## Project table of crystals of two elements with densities of states near the Fermi level

This table holds the densities of states near the Fermi level for 11 crystals of two elements. None of it is measured: the numbers were computed with revTPSS, using VASP 6.6.1. Before these calculations, all structures had been relaxed with PBEsol. We list the mean atomic mass for reference only, since it comes from the formula and not from the calculations.

```
crystal    structure  mean atomic mass (u)  DOS within 0.2 eV of the Fermi level (states/eV per atom)
Ge7Sn            R3m                    78                                                      0.048
PtSi            Pnma                   112                                                      0.224
TaW3            Cmmm                   183                                                      0.371
InP           I4/mcm                    73                                                      0.527
Fe3Sn       P6_3/mmc                    72                                                      0.586
LaAl2    cubic Laves                    64                                                      0.638
TcSi           P2_13                    63                                                      0.711
Nb3Zn           Pmm2                    86                                                      0.973
Ti3Zn           Pmm2                    52                                                      0.992
NbO2        fluorite                    42                                                      1.168
CoNi       CsCl type                    59                                                      1.531
```

Where the density of states near the Fermi level is higher, the mean atomic mass is usually lower. Take Nb3Zn (density of states near the Fermi level 0.973 states/eV per atom, mean atomic mass 86 u) and Fe3Sn (density of states near the Fermi level 0.586 states/eV per atom, mean atomic mass 72 u). The first has the higher density of states near the Fermi level, but its mean atomic mass is higher, which goes against the trend. TaW3 and Ge7Sn likewise do not follow the tendency. Although TaW3 has the higher density of states near the Fermi level of the two (0.371 states/eV per atom versus 0.048 states/eV per atom), TaW3 has a higher mean atomic mass, with 183 u versus 78 u for Ge7Sn. The highest density of states near the Fermi level belongs to CoNi, with 1.531 states/eV per atom, and the lowest density of states near the Fermi level to Ge7Sn, with 0.048 states/eV per atom.